# Elemental crystals: calculated Fermi velocity and density of states near the Fermi level

Below are 8 elemental crystals with their Fermi velocity and density of states near the Fermi level, as calculated using GPAW with RPBE. Structures used here had been relaxed beforehand with PBEsol.

\begin{tabular}{lrr}
\hline
crystal & mean Fermi velocity (×10⁵ m/s) & DOS within 0.2 eV of the Fermi level (states/eV per atom) \\
\hline
Au (fcc) & 13.640 & 0.3 \\
Na (hcp) & 10.544 & 0.5 \\
Mg (hcp) & 10.371 & 0.3 \\
Ru (fcc) & 6.943 & 1.1 \\
Co (fcc) & 3.926 & 1.1 \\
Zr (hcp) & 3.395 & 1.0 \\
Ti (hcp) & 2.833 & 1.0 \\
Y (hcp) & 2.682 & 1.9 \\
\hline
\end{tabular}

By and large, density of states near the Fermi level decreases as Fermi velocity increases across these crystals. One exception: Ru has the higher Fermi velocity (6.943 ×10⁵ m/s against 3.395 ×10⁵ m/s for Zr), yet its density of states near the Fermi level (1.1 states/eV per atom) is higher than that of Zr (1.0 states/eV per atom).